The table below lists the band gap and mean nearest-neighbour distance of 8 films with (11-20) faces, all calculated with PBEsol in the unnamed plane-wave code.

```
crystal           crystal structure    film  band gap (eV)  mean nearest-neighbour distance (Å)
YbTlSeS(11-20)                  R3m   6.0 Å          0.000                               2.7782
GaIn2P3(11-20)                 P3m1   4.1 Å          1.765                               2.3899
NaLiCl2(11-20)                 R-3m   9.4 Å          4.659                               2.5066
ScInCu2O4(11-20)              P-3m1   6.5 Å          0.632                               1.8680
CdSnO3(11-20)                   R3c  11.1 Å          0.744                               2.0627
Ni2AsP(11-20)                 P-6m2   5.2 Å          0.000                               2.2386
Hf3N2(11-20)                   R-3m   6.4 Å          0.000                               2.1229
ScGa3C3(11-20)                P-6m2   6.9 Å          0.314                               1.9841
```

We find no clear pattern linking the mean nearest-neighbour distance to the band gap in this set.